# Calculated band gaps for crystals that contain sulfur

Table lists 10 crystals that contain sulfur with band gaps, calculated with PBEsol+D3(BJ) in Quantum ESPRESSO. Geometry from a prior relaxation with PBEsol. Note on mean atomic mass: derived from the formula only.

```
crystal             mean atomic mass (u)  band gap (eV)
MgZnCd2S4 (P3m1)                      55          1.509
Zn7Se3S4 (R3m)                        59          1.389
ZnS (zinc blende)                     49          2.075
Mg6ZnS7 (R-3m)                        31          1.836
KSbS2 (C2/c)                          56          1.352
La8TeSe2SO8 (C2/m)                    78          2.120
Na8Se3S (Pm-3m)                       38          2.085
Zn3SeS2 (P3m1)                        57          1.520
Mg4Te2SeS (Pm)                        58          1.551
Mg3ZnS4 (C2/m)                        33          1.662
```

Range of band gap: from 1.352 eV for KSbS2 to 2.120 eV for La8TeSe2SO8. Mean atomic mass and band gap show no consistent trend here.